Films with (001) faces compared by ionisation energy, electron affinity and band gap

The table below lists the ionisation energy, electron affinity and band gap of 7 films with (001) faces, as calculated with WC in GPAW 26.7.0. The structural parameters on which these values rest were obtained in an earlier relaxation with PBEsol.

| crystal | crystal structure | film | ionisation energy (eV) | electron affinity (eV) | band gap (eV) |
|---|---|---|---|---|---|
| AgAsO2(001) | C2 | 18.9 Å | 5.17 | 2.93 | 2.2 |
| GaCl2(001) | Pnna | 9.5 Å | 6.76 | 2.96 | 3.8 |
| HfO2(001) | rutile | 8.0 Å | 5.21 | 1.94 | 3.3 |
| ZnO(001) | rock salt | 12.8 Å | 5.19 | 4.39 | 0.8 |
| MnF2(001) | rutile | 6.6 Å | 4.52 | 3.03 | 1.5 |
| MgS(001) | rock salt | 7.8 Å | 5.57 | 2.76 | 2.8 |
| KF(001) | rock salt | 21.3 Å | 6.05 | 0.67 | 5.4 |

Crystals with a larger band gap tend, on the whole, to have a smaller electron affinity. An exception is GaCl2(001) compared with MgS(001): its band gap is larger, 3.8 eV against 2.8 eV, yet its electron affinity, 2.96 eV, is larger than the 2.76 eV of MgS(001).